Table of density of states near the Fermi level, bulk modulus and longitudinal speed of sound for crystals that contain selenium

The values in the following table are the density of states near the Fermi level, bulk modulus and longitudinal speed of sound of 6 crystals that contain selenium. I obtained them from PBEsol calculations carried out in VASP.

| crystal | DOS within 0.2 eV of the Fermi level (states/eV per atom) | bulk modulus (GPa) | longitudinal speed of sound (km/s) |
|---|---|---|---|
| BeAg2SnSe4 (I-42m) | 0.097 | 59.3 | 3.81 |
| CdSe (NiAs type) | 0.059 | 70.9 | 3.56 |
| ScSe (NiAs type) | 0.677 | 90.8 | 5.62 |
| TaSe4 (P4/mcc) | 0.252 | 55.2 | 3.74 |
| ZrSe (WC type) | 0.103 | 131.5 | 5.73 |
| Cu2Ag2TeSe (P4mm) | 0.132 | 85.1 | 3.49 |

The highest density of states near the Fermi level in the table belongs to ScSe (0.677 states/eV per atom), the lowest to CdSe (0.059 states/eV per atom). Sorting the crystals by longitudinal speed of sound brings no clear order into their density of states near the Fermi level.